Calculated shear modulus and bulk modulus of crystals that contain arsenic

Here you'll find 7 crystals that contain arsenic. For each, the shear modulus and bulk modulus were calculated with PBEsol in Quantum ESPRESSO.

| crystal | structure | shear modulus (GPa) | bulk modulus (GPa) |
|---|---|---|---|
| Nb2SiAs | P6_3/mmc | 85 | 164.4 |
| Y2AsPO8 | I-4m2 | 58 | 139.6 |
| InB3As4 | P-43m | 65 | 103.9 |
| GaBAs2 | P-4m2 | 67 | 96.7 |
| CaYAsS | P4/mmm | 49 | 71.6 |
| Al4SbAs2P | Pmm2 | 38 | 69.8 |
| Mg4Ag4Sb3As | P-43m | 17 | 69.2 |

Crystals with a higher bulk modulus tend to have a higher shear modulus as well. Not every pair fits. The bulk modulus of Y2AsPO8 is higher than that of GaBAs2 (139.6 GPa against 96.7 GPa), and still the shear modulus of Y2AsPO8 is lower (58 GPa against 67 GPa). Among these, Nb2SiAs has the highest bulk modulus (164.4 GPa) and Mg4Ag4Sb3As has the lowest bulk modulus (69.2 GPa).